Here are 15 films that contain germanium, and for each one we've got the mean nearest-neighbour distance, electron affinity and minimum direct gap, computed with r2SCAN using the unnamed code.

```
crystal,crystal structure,film,mean nearest-neighbour distance (Å),electron affinity (eV),minimum direct gap (eV)
Ge2Pb3Te5(11-20),–,"11 Å, Ge at the surface",3.0375,4.6,0.2
Ge2SnO6(001),C2/c,5.3 Å,1.7799,5.5,1.9
HfGeO4(101),I4_1/a,13.2 Å,1.8174,2.3,4.2
SiGeO4(100),C2/m,13.1 Å,1.7843,5.5,1.4
TiNiGe(110),half-Heusler,11.9 Å,2.3845,4.0,0.3
Cd2Ge2As3P(110),–,"8 Å, P at the surface",2.4170,4.4,1.1
MgGeO3(0001),R-3,18.6 Å,1.8915,1.2,4.8
Cu2GeS3(100),Imm2,9.4 Å,2.2224,4.9,0.4
Si2GeC(11-20),P3m1,8.7 Å,1.9989,4.4,0.5
MgAg2GeTe4(100),I-42m,9.5 Å,2.6317,4.9,0.6
GeN2(001),Pa-3,4.7 Å,1.6159,3.8,2.1
Zr2Ge4SeO11(10-11),–,"12 Å, Se at the surface",1.8980,3.7,2.7
Mg4SiGe(101),P4/mmm,10.9 Å,2.7132,2.6,0.8
ZrGeO4(010),Cmmm,10.1 Å,1.9380,5.9,1.3
Ge3N4(0001),P6_3/m,6.2 Å,1.7759,4.9,1.6
```

Crystals with a larger mean nearest-neighbour distance mostly have a smaller minimum direct gap. One exception is MgGeO3(0001) against Ge3N4(0001): MgGeO3(0001) has the larger mean nearest-neighbour distance (1.8915 Å versus 1.7759 Å), but its minimum direct gap is larger, 4.8 eV versus 1.6 eV. Cd2Ge2As3P(110) and Si2GeC(11-20) don't follow it either: Cd2Ge2As3P(110) has the larger mean nearest-neighbour distance, 2.4170 Å to 1.9989 Å for Si2GeC(11-20), but a minimum direct gap of 1.1 eV, which is larger than the 0.5 eV of Si2GeC(11-20). The 6 crystals that contain oxygen have a mean minimum direct gap of 2.7 eV, the rest 0.8 eV.